## Silicon-doped crystals that contain oxygen and their calculated distance to the site's neighbours and substitution energy

The table below lists the distance to the site's neighbours and substitution energy of 16 silicon-doped crystals that contain oxygen, calculated with PBE in VASP 6.6.1.

<table>
<tr><th>crystal</th><th>crystal structure</th><th>defect</th><th>mean distance to neighbours (Å)</th><th>substitution energy (eV)</th></tr>
<tr><td>Ag3AsO4</td><td>P-43n</td><td>Si-doped, cell of 32 atoms</td><td>1.6652</td><td>-3.39</td></tr>
<tr><td>HfGeO4</td><td>Cmmm</td><td>Si-doped, cell of 24 atoms</td><td>1.8565</td><td>-2.35</td></tr>
<tr><td>In2O3</td><td>R-3c</td><td>Si-doped, cell of 30 atoms</td><td>1.8856</td><td>-1.24</td></tr>
<tr><td>Ga2CdO4</td><td>spinel</td><td>Si-doped, cell of 28 atoms</td><td>1.8507</td><td>-0.88</td></tr>
<tr><td>AlGa2InO6</td><td>R3</td><td>Si-doped, cell of 40 atoms</td><td>1.8417</td><td>-0.69</td></tr>
<tr><td>Ga2O3</td><td>R-3c</td><td>Si-doped, cell of 40 atoms</td><td>1.8522</td><td>-0.30</td></tr>
<tr><td>ScAlGa2O6</td><td>R3</td><td>Si-doped, cell of 40 atoms</td><td>1.8438</td><td>0.28</td></tr>
<tr><td>ZrHf2TiO8</td><td>I-4</td><td>Si-doped, cell of 48 atoms</td><td>1.6892</td><td>1.07</td></tr>
<tr><td>Al3GaO6</td><td>R3</td><td>Si-doped, cell of 40 atoms</td><td>1.8617</td><td>1.45</td></tr>
<tr><td>AlIn3O6</td><td>R3</td><td>Si-doped, cell of 40 atoms</td><td>1.8582</td><td>1.73</td></tr>
<tr><td>KBe2BO3F2</td><td>R32</td><td>Si-doped, cell of 36 atoms</td><td>1.6419</td><td>2.28</td></tr>
<tr><td>AlGa3O6</td><td>R3</td><td>Si-doped, cell of 40 atoms</td><td>1.8433</td><td>2.93</td></tr>
<tr><td>ZrHf3O8</td><td>Pmm2</td><td>Si-doped, cell of 24 atoms</td><td>1.6932</td><td>2.99</td></tr>
<tr><td>Al3InO6</td><td>R3</td><td>Si-doped, cell of 40 atoms</td><td>1.8298</td><td>3.19</td></tr>
<tr><td>ScAlO3</td><td>R3c</td><td>Si-doped, cell of 40 atoms</td><td>1.8333</td><td>3.63</td></tr>
<tr><td>Al2O3</td><td>R-3</td><td>Si-doped, cell of 40 atoms</td><td>1.9949</td><td>5.13</td></tr>
</table>

- The distance to the site's neighbours ranges from 1.6419 Å for Si-doped KBe2BO3F2 to 1.9949 Å for Si-doped Al2O3.
- In this set of crystals, the distance to the site's neighbours and the substitution energy do not appear to be related in any clear way.
- Si-doped AlGa2InO6 and Si-doped AlGa3O6 have nearly the same distance to the site's neighbours (1.8417 Å and 1.8433 Å), but clearly different substitution energies (-0.69 eV and 2.93 eV).
- The 8 crystals that contain aluminium have a mean distance to the site's neighbours of 1.8633 Å, against 1.7668 Å for the others.